Formation energy, density and volume per atom for a set of crystals that contain cobalt

For 21 crystals that contain cobalt, the formation energy, density and volume per atom were calculated with PBEsol using GPAW. The results are given below.

```
crystal      structure  formation energy (eV/atom)  density (g/cm³)  volume per atom (Å³)
Co2SiO4         spinel                      -1.540             5.28                   9.4
ZrTiCoNiO6          R3                      -2.163             5.59                  10.5
Co2NiSi3        P4/mmm                      -0.465             6.78                  10.6
Fe6CoGe         P4/mmm                      -0.069             8.58                  11.3
MnCoSi            Pnma                      -0.461             6.83                  11.5
Ta2NbCo9           R3m                      -0.259            11.75                  11.6
Ti4Co7Si6        Im-3m                      -0.816             6.28                  12.0
CoIrSi2           P2_1                      -0.642            10.60                  12.0
NbFeCoSi         F-43m                      -0.453             7.98                  12.3
LiGa2Co        Heusler                      -0.315             6.91                  12.3
Al6Co2RhRu3       Cmmm                      -0.704             7.50                  12.7
TiCo           WC type                      -0.034             6.82                  13.0
CoMo         CsCl type                       0.273             9.85                  13.1
Co2NiRuSi8      I4/mmm                      -0.490             5.25                  13.2
HfV2Co2         I4/mmm                       0.065             9.33                  14.2
Co2AgSn           Pmm2                       0.226            10.02                  14.3
Nb2CoNiSi2        R-3m                      -0.192             6.61                  15.1
CoSe2             Pa-3                      -0.375             7.63                  15.7
Co2AuSn          P-6m2                       0.276            11.04                  16.3
CoPb         CsCl type                       0.551            12.99                  17.0
CoPdSn4         P4/mmm                      -0.283             8.61                  20.6
```

The highest formation energy in the table belongs to CoPb, at 0.551 eV/atom. The lowest formation energy belongs to ZrTiCoNiO6, at -2.163 eV/atom. In most cases, a higher density goes with a higher formation energy. The tendency does not hold for CoIrSi2 and TiCo. Although CoIrSi2 has the higher density, 10.60 g/cm³ compared with 6.82 g/cm³, its formation energy of -0.642 eV/atom is lower than the -0.034 eV/atom of TiCo. The 3 crystals that contain titanium have a mean formation energy of -1.004 eV/atom, the others one of -0.270 eV/atom.